Results for crystals that contain tantalum: band gap, density and volume per atom

Calculated values of band gap, density and volume per atom are given below for 14 crystals that contain tantalum. All calculations were performed with r2SCAN+D3(BJ)-ATM in the unnamed plane-wave code.

```
crystal          structure  band gap (eV)  density (g/cm³)  volume per atom (Å³)
TaSbBr8               P2/m           0.48              4.9                31.791
TaPBr8                P2/m           0.41              4.8                29.321
TaSe5                 Cmcm           0.00              6.4                24.976
TaNb3P4                 C2           0.00              7.7                15.758
SrTa2O6              P-31m           4.95              7.0                14.293
TaNbO5              P2_1/m           2.67              6.1                13.846
LaTaO4                P2/c           4.45              7.7                13.716
RbTaO3                Amm2           2.78              7.9                13.172
RbTaO3    cubic perovskite           2.53              8.0                13.053
Zr3TaC4              Pm-3m           0.00              8.4                12.407
YTaO4                 C2/c           4.66              7.6                12.182
YTaO4                 P2/c           4.59              7.6                12.182
ScHfTaO6            P4_2nm           4.00              7.7                12.023
ZrTaC2              P4/mmm           0.00             10.3                11.902
```

The density is highest for ZrTaC2 and lowest for TaPBr8, with values of 10.3 g/cm³ and 4.8 g/cm³ respectively. Where the density is higher, the volume per atom is usually smaller. Not all crystals follow this pattern. For RbTaO3 (Amm2), the density is 7.9 g/cm³ and thus higher than the 7.6 g/cm³ of YTaO4 (C2/c), while the volume per atom of RbTaO3 (Amm2) (13.172 Å³) is larger than that of YTaO4 (C2/c) (12.182 Å³). That RbTaO3 (Amm2) is denser than YTaO4 (C2/c) despite a larger volume per atom is due to the mass of its atoms. On average they weigh 62.88 u, compared with 55.64 u in YTaO4 (C2/c), and density is mean atomic mass over volume per atom. A second departure is seen between RbTaO3 (cubic perovskite) and ScHfTaO6. The density is higher for RbTaO3 (cubic perovskite) (8.0 g/cm³) than for ScHfTaO6 (7.7 g/cm³), whereas the volume per atom is larger for RbTaO3 (cubic perovskite) (13.053 Å³) than for ScHfTaO6 (12.023 Å³). The larger volume per atom of RbTaO3 (cubic perovskite) is outweighed by its heavier atoms, with a mean atomic mass of 62.88 u against 55.60 u for ScHfTaO6. As density is mean atomic mass over volume per atom, RbTaO3 (cubic perovskite) is the denser of the two.